Using MACE-MPA-0 in MACE, we calculated the maximum zone-centre phonon frequency without LO shift, Young's modulus, bulk modulus and formation energy of 6 crystals of space group Amm2 that contain silicon, which the table below summarizes.

```
crystal      max. phonon at Γ, no LO shift (cm⁻¹)  Young's modulus (GPa)  bulk modulus (GPa)  formation energy (eV/atom)
Zr2HfTiSi8                                  417.8                    245              143.01                     -0.6068
Pd3PtSi4                                    342.2                    163              161.35                     -0.5290
CaHfSi2                                     347.8                    153               95.26                     -0.4841
BaScSiGe                                    246.2                     52               38.15                     -0.4830
Pd3PtSi2Ge2                                 287.8                    128              134.70                     -0.4513
NbWSi2Ge2                                   330.4                    321              184.98                     -0.2569
```

Values of the formation energy lie between -0.6068 eV/atom, for Zr2HfTiSi8, and -0.2569 eV/atom, for NbWSi2Ge2. Crystals with a higher maximum zone-centre phonon frequency without LO shift tend to have a lower formation energy.

The trend does not hold for NbWSi2Ge2 and BaScSiGe. Although the maximum zone-centre phonon frequency without LO shift of NbWSi2Ge2 is higher (330.4 cm⁻¹ compared with 246.2 cm⁻¹), its formation energy is higher, at -0.2569 eV/atom against -0.4830 eV/atom. Crystals that contain germanium, 3 in number, have a mean formation energy of -0.3971 eV/atom, whereas the others have one of -0.5400 eV/atom.